Below you will find 6 sheets that contain tellurium, each with its work function and density of states near the Fermi level. These numbers were calculated, not measured: the method is optB88-vdW, and the program is CP2K 2026.2. The crystal structures themselves come from an earlier relaxation with PBE+D3(BJ), a separate method.

| crystal | form | work function (eV) | DOS within 0.2 eV of the Fermi level (states/eV per atom) |
|---|---|---|---|
| HfTeS2 | 2 layers | 4.8 | 0.1 |
| WTe2 | single layer | 3.8 | 0.2 |
| WMoTe4 | single layer | 4.6 | 0.2 |
| ZrTe2 | parallel, Te over Zr | 5.0 | 0.3 |
| ZrTiPTe2 | 2 layers | 5.1 | 0.5 |
| TaTe2 | single layer | 3.9 | 0.7 |

For this set of crystals, there is no clear link between the work function and the density of states near the Fermi level. The highest density of states near the Fermi level belongs to TaTe2 (0.7 states/eV per atom), and the lowest to HfTeS2 (0.1 states/eV per atom).